The table below lists the maximum gap near the Fermi level and defect formation energy of 13 point defects in crystals that contain tungsten, all calculated with PBE+D3(BJ) in GPAW.

| crystal | crystal structure | defect | max. gap near the Fermi level (eV) | defect formation energy (eV) |
|---|---|---|---|---|
| W4Se7S | P3m1 | S-on-Se antisite (site 6 of 7), cell of 36 atoms | 0.745 | -0.60 |
| WMoSe2S2 | P-6m2 | O interstitial, cell of 25 atoms | 0.692 | 0.90 |
| WSeS | P-6m2 | Se vacancy, cell of 23 atoms | 0.687 | 2.89 |
| W2Mo2TeSe7 | P3m1 | Se vacancy (site 5 of 7), cell of 35 atoms | 0.683 | 3.32 |
| W3MoSe8 | P-6m2 | Se vacancy (site 4 of 4), cell of 35 atoms | 0.682 | 3.20 |
| W2TeSe3 | P3m1 | Te vacancy, cell of 23 atoms | 0.484 | 2.27 |
| WSe2 | P6_3/mmc | Se interstitial, cell of 25 atoms | 0.457 | 4.70 |
| W2TeS3 | P3m1 | S vacancy (site 2 of 3), cell of 23 atoms | 0.450 | 3.62 |
| W3MoS8 | P-6m2 | S vacancy (site 4 of 4), cell of 47 atoms | 0.397 | 3.49 |
| WMoSe3S | P3m1 | Se-on-W antisite, cell of 24 atoms | 0.332 | 5.24 |
| W4TeS7 | P3m1 | W vacancy (site 3 of 4), cell of 35 atoms | 0.323 | 5.96 |
| WMoS4 | R3m | S-on-W antisite, cell of 24 atoms | 0.261 | 6.29 |
| WMoTeS3 | P3m1 | S vacancy (site 5 of 6), cell of 35 atoms | 0.246 | 3.50 |

Crystals with a larger maximum gap near the Fermi level mostly had a lower defect formation energy. The Se-on-W antisite in WMoSe3S and the S vacancy in WMoTeS3 were one exception. Although the Se-on-W antisite in WMoSe3S had the larger maximum gap near the Fermi level (0.332 eV, against 0.246 eV for the S vacancy in WMoTeS3), its defect formation energy of 5.24 eV was higher than the 3.50 eV of the S vacancy in WMoTeS3. Another exception was found for the Se vacancy in W2Mo2TeSe7 and the Te vacancy in W2TeSe3. The Se vacancy in W2Mo2TeSe7 showed a larger maximum gap near the Fermi level than the Te vacancy in W2TeSe3, 0.683 eV against 0.484 eV, while its defect formation energy was higher, 3.32 eV against 2.27 eV. Averaged over the 8 crystals that contain selenium, the maximum gap near the Fermi level was 0.595 eV, against 0.335 eV for the rest. The S-on-Se antisite in W4Se7S came out with the largest maximum gap near the Fermi level (0.745 eV), while the S vacancy in WMoTeS3 had the smallest maximum gap near the Fermi level (0.246 eV). All defects were treated as neutral, and the energies refer to atoms exchanged with the pure elements.